**Calculated band gap and volume per atom of crystals of space group R-3m**

Take 8 crystals of space group R-3m. Their band gap and volume per atom, as listed below, were obtained from r2SCAN+D3(BJ) calculations in VASP 6.6.1.

```
crystal	band gap (eV)	volume per atom (Å³)
Sb2Te2Se	0.2	30.834
In	0.0	26.250
Se	0.0	25.741
BSb	0.0	18.301
AsP3	0.0	17.596
BAs	0.5	13.697
BP	1.0	11.534
LiAlO2	7.8	7.845
```

Now compare the band gap with the volume per atom. Crystals whose band gap is larger mostly have a smaller volume per atom. This is a tendency, not a strict rule. Compare Sb2Te2Se with BSb. The band gap is 0.2 eV for Sb2Te2Se and 0.0 eV for BSb. The volume per atom is 30.834 Å³ for Sb2Te2Se and 18.301 Å³ for BSb. So here the trend breaks, since the volume per atom of Sb2Te2Se is larger. In the series BP 1.0 eV, BAs 0.5 eV, BSb 0.0 eV, one element is swapped for the next one down its group. Each swap lowers the band gap.